Calculated volume per atom and formation energy of crystals of space group P4/mmm that contain oxygen

I calculated the volume per atom and formation energy for 15 crystals of space group P4/mmm that contain oxygen with PBE, using the unnamed plane-wave code, and list the results below. The calculations do not establish that each of these crystals can be made, and some of them are purely hypothetical.

| crystal | volume per atom (Å³) | formation energy (eV/atom) |
|---|---|---|
| LaYSc2O6 | 13.2 | -3.186 |
| Sr2ZrTiO6 | 13.4 | -3.170 |
| Ba3Hf2TaO9 | 14.6 | -3.159 |
| Ba2ScNbO6 | 14.3 | -3.067 |
| NdGdV2O6 | 11.4 | -2.782 |
| SrZr2SnO6 | 14.5 | -2.775 |
| Ba2HfMnO6 | 13.5 | -2.742 |
| Ca4Sc2Mn2O11 | 12.2 | -2.599 |
| K2TaNbO6 | 13.0 | -2.584 |
| Sr2NbSnO6 | 13.9 | -2.462 |
| Ba2TaSbO6 | 15.5 | -2.431 |
| Li2TiMoO6 | 11.5 | -2.227 |
| Ti2SnPbO6 | 12.4 | -2.226 |
| TiAlBi2O6 | 11.8 | -1.959 |
| NaCa2Sb3O10 | 14.4 | -1.702 |

There is no evident tendency linking volume per atom and formation energy among these entries. SrZr2SnO6 and NaCa2Sb3O10 have nearly the same volume per atom (14.5 Å³ and 14.4 Å³) but clearly different formation energy (-2.775 eV/atom and -1.702 eV/atom). Ba2TaSbO6 has the largest volume per atom in the table, at 15.5 Å³, and NdGdV2O6 the smallest, at 11.4 Å³.